**Change in volume per atom, maximum atomic spin moment, gap between filled and empty levels and distance to the site's neighbours of arsenic-doped crystals**

Below are 12 arsenic-doped crystals. For each, the table gives change in volume per atom, maximum atomic spin moment, gap between filled and empty levels and distance to the site's neighbours as calculated with r2SCAN in VASP 6.6.1.

| crystal | crystal structure | defect | change in volume (%) | max. spin moment of an atom (μB) | gap between filled and empty levels (eV) | mean distance to neighbours (Å) |
|---|---|---|---|---|---|---|
| SnO2 | I4_1/amd | As-doped, cell of 30 atoms | 4.54 | 0.424 | 0.799 | 2.5061 |
| CsLaS2 | R-3m | As-doped, cell of 28 atoms | 1.16 | 0.337 | 0.447 | 3.0665 |
| Cr2S3 | R-3 | As-doped, cell of 30 atoms | 0.29 | 2.999 | 0.330 | 2.5164 |
| SrCa4S5 | R-3m | As-doped, cell of 30 atoms | 1.21 | 0.335 | 0.287 | 2.9540 |
| Cd3Se2S | Cm | As-doped, cell of 36 atoms | 0.66 | 0.276 | 0.102 | 2.6294 |
| SiCO4 | I4_1md | As-doped, cell of 24 atoms | 4.53 | 0.287 | 0.044 | 1.7147 |
| SrO | rock salt | As-doped, cell of 32 atoms | 5.29 | 0.331 | 0.000 | 2.8409 |
| MgTe | wurtzite | As-doped, cell of 36 atoms | −1.07 | 0.233 | 0.000 | 2.6222 |
| BiSeO | I4/mmm | As-doped, cell of 30 atoms | 0.17 | 0.183 | 0.000 | 2.3206 |
| FeS2 | Pnnm | As-doped, cell of 24 atoms | 1.25 | 0.306 | 0.000 | 2.3122 |
| CaSe | rock salt | As-doped, cell of 32 atoms | 0.32 | 0.281 | 0.000 | 2.9845 |
| Li3SbTe4 | P-43m | As-doped, cell of 32 atoms | −1.74 | 0.322 | 0.000 | 2.7202 |

There is a tendency here. Crystals with a larger gap between filled and empty levels usually have a larger maximum atomic spin moment. Compare As-doped Cd3Se2S with As-doped SrO. As-doped Cd3Se2S has the larger gap between filled and empty levels (0.102 eV against 0.000 eV), but its maximum atomic spin moment is smaller (0.276 μB against 0.331 μB).